# Crystals that contain titanium: calculated mean nearest-neighbour distance, minimum direct gap and density

Calculations with GPAW at the LDA level yielded the mean nearest-neighbour distance, minimum direct gap and density reported below for 14 crystals that contain titanium.

```
crystal       structure  mean nearest-neighbour distance (Å)  minimum direct gap (eV)  density (g/cm³)
TiSnO4            I-4m2                                1.967                     2.77              5.2
ZrTiPb2O6         Fm-3m                                2.125                     2.39              8.5
TiNiSn     half-Heusler                                2.513                     1.20              7.7
TiO2             P3_121                                1.794                     3.58              2.3
TiCoSb     half-Heusler                                2.494                     1.87              7.9
Sr2HfTiO6          I4/m                                2.078                     2.82              6.7
PbTiO3             P4mm                                1.990                     1.92              8.3
Zr2HfTiO8            P1                                2.001                     2.97              6.9
Mg2TiGeO6            R3                                1.891                     3.36              4.5
BaSrTi2O6         Fm-3m                                2.115                     1.81              5.8
Ti3SiO8             R-3                                1.843                     2.06              4.7
TiSnO3             Amm2                                1.914                     1.78              5.9
Mg2HfTiO6            R3                                1.953                     3.89              5.9
BaCaTi2O6        P4/mmm                                2.080                     2.10              5.3
```

A higher density is mostly found in crystals whose mean nearest-neighbour distance is also larger. This trend does not hold for every pair, however. Of BaSrTi2O6 and PbTiO3, BaSrTi2O6 has the larger mean nearest-neighbour distance (2.115 Å against 1.990 Å), yet its density (5.8 g/cm³) is lower than that of PbTiO3 (8.3 g/cm³).

Another case of this kind is BaCaTi2O6, whose mean nearest-neighbour distance of 2.080 Å exceeds the 1.914 Å of TiSnO3, yet whose density of 5.3 g/cm³ is lower than the corresponding 5.9 g/cm³. Among the crystals in the table, ZrTiPb2O6 has the highest density (8.5 g/cm³), whereas TiO2 has the lowest (2.3 g/cm³). The mean nearest-neighbour distance of ZrTiPb2O6 (2.125 Å) is close to that of BaSrTi2O6 (2.115 Å), yet the two differ markedly in density, with 8.5 g/cm³ against 5.8 g/cm³. LDA usually gives volumes slightly smaller than measured ones, and hence densities that are slightly too high.